Below you will find 12 films that contain selenium with their electron affinity, ionisation energy, band gap and surface energy, all of them computed with PBEsol in Quantum ESPRESSO.

```
crystal            crystal structure    film  electron affinity (eV)  ionisation energy (eV)  band gap (eV)  surface energy (J/m²)
Na3AlGeSe(010)                  Ima2  20.6 Å                     2.2                     2.6            0.4                   0.27
Cs2Se(001)                      Pnma  10.7 Å                     1.2                     2.8            1.7                   0.17
LaCuSeO(100)                  P4/nmm   4.0 Å                     2.9                     4.0            1.1                   0.74
Pb2SeS(11-20)                   P3m1  10.1 Å                     3.0                     4.4            1.4                   0.15
Sb2TeSeS(010)                 P2_1/m   8.1 Å                     3.8                     5.0            1.1                   0.29
LiAsSe2(110)                    C2/m  10.8 Å                     4.6                     5.1            0.5                   0.17
Hg5TeSe4(100)                  I-4m2   8.8 Å                     4.7                     5.1            0.5                   0.19
ZnCd3Se4(11-20)                 P3m1  10.5 Å                     4.3                     5.7            1.4                   0.28
MgCd4Se4S(100)                  Imm2   4.3 Å                     3.8                     5.8            2.0                   0.33
ZnCd3Se2S2(11-20)                R3m  10.3 Å                     4.3                     5.8            1.5                   0.30
Zn3SeS2(11-20)                   R3m   5.8 Å                     3.5                     6.0            2.5                   0.47
Zn3Se2S(100)                  Cmc2_1   5.9 Å                     3.6                     6.1            2.5                   0.42
```

For the 6 crystals that contain sulfur, the average band gap is 1.8 eV. For all the others it is 0.9 eV. Crystals with a higher ionisation energy mostly have a larger band gap as well. Compare LiAsSe2(110) and Cs2Se(001): the ionisation energy is higher for LiAsSe2(110) (5.1 eV, against 2.8 eV), but the band gap is smaller (0.5 eV, against 1.7 eV). A further case is Hg5TeSe4(100) compared with Pb2SeS(11-20). Their ionisation energy values are 5.1 eV and 4.4 eV, so the higher ionisation energy belongs to Hg5TeSe4(100), while their band gap values are 0.5 eV and 1.4 eV, which means the band gap of Hg5TeSe4(100) is smaller.